Here are 10 crystals that contain phosphorus. The columns show effective electron mass and minimum direct gap. These are calculated values. The method is PBEsol+D3, and the program is SIESTA 5.4.2. Before these calculations, the structures were relaxed. The method for that step was PBEsol. The mean atomic mass is not a calculated result. It follows from the formula.

| crystal | electron mass (mₑ) | minimum direct gap (eV) | mean atomic mass (u) |
|---|---|---|---|
| Al3In3As4P2 (Cm) | 0.1 | 1.041 | 65.6 |
| AlGa5As4P2 (R3) | 0.1 | 0.907 | 61.4 |
| Al3In3As2P4 (Cm) | 0.3 | 1.449 | 58.3 |
| AlGa2As2P (P3m1) | 0.1 | 1.156 | 57.9 |
| Ga5InP6 (R3) | 0.2 | 1.228 | 54.1 |
| Al2GaSbP2 (Cm) | 0.3 | 0.729 | 51.2 |
| B3SbAsP (Imm2) | 0.3 | 0.510 | 43.3 |
| Al5As3P2 (R3m) | 0.3 | 2.109 | 42.2 |
| Al2GaP2N (Cm) | 0.4 | 0.362 | 33.3 |
| LiPN2 (I-42d) | 0.4 | 4.503 | 16.5 |

Sort the crystals by minimum direct gap. The mean atomic mass then shows no clear order. Averages help here. The 5 crystals that contain gallium reach a mean minimum direct gap of 0.876 eV. The rest give a mean of 1.922 eV.